How crystals of two elements compare in formation energy, mean nearest-neighbour distance and density

None of the numbers below were measured. The formation energy, mean nearest-neighbour distance and density of these 12 crystals of two elements were calculated with PBE in CP2K.

```
crystal   structure  formation energy (eV/atom)  mean nearest-neighbour distance (Å)  density (g/cm³)
Si6O          P-31c                       0.266                                 2.31            3.283
CoGe           Pnma                      -0.105                                 2.35            8.140
Ge3P4        P6_3/m                       0.238                                 2.38            3.325
TaSi2          Fddd                      -0.457                                 2.55            8.869
Si9Sn7         P3m1                       0.212                                 2.56            4.277
TiNi      CsCl type                      -0.360                                 2.61            6.498
Ge5Pb3           Cm                       0.232                                 2.61            6.605
SrSi2        P4_132                      -0.321                                 2.69            3.402
Ta3Al5         Pmmm                      -0.219                                 2.77            8.620
HfIr3    Cu3Au type                      -0.795                                 2.80           20.226
PdBi           R-3m                      -0.073                                 2.93           11.285
LiHf5         P-62m                       0.186                                 3.10           11.398
```

The mean nearest-neighbour distance generally follows the density. Crystals with a higher density mostly show a larger mean nearest-neighbour distance, even if not all of them do. CoGe and SrSi2 go against this trend. CoGe has the higher density (8.140 g/cm³ against 3.402 g/cm³), yet its mean nearest-neighbour distance is smaller, at 2.35 Å against 2.69 Å. Likewise, TaSi2 has a higher density than TiNi (8.869 g/cm³ and 6.498 g/cm³ respectively), yet its mean nearest-neighbour distance is smaller: 2.55 Å, compared with 2.61 Å for TiNi. No crystal in the table exceeds the mean nearest-neighbour distance of LiHf5, at 3.10 Å, and none falls below that of Si6O, at 2.31 Å.

As a rule, PBE slightly overestimates volumes, so its densities are slightly too low.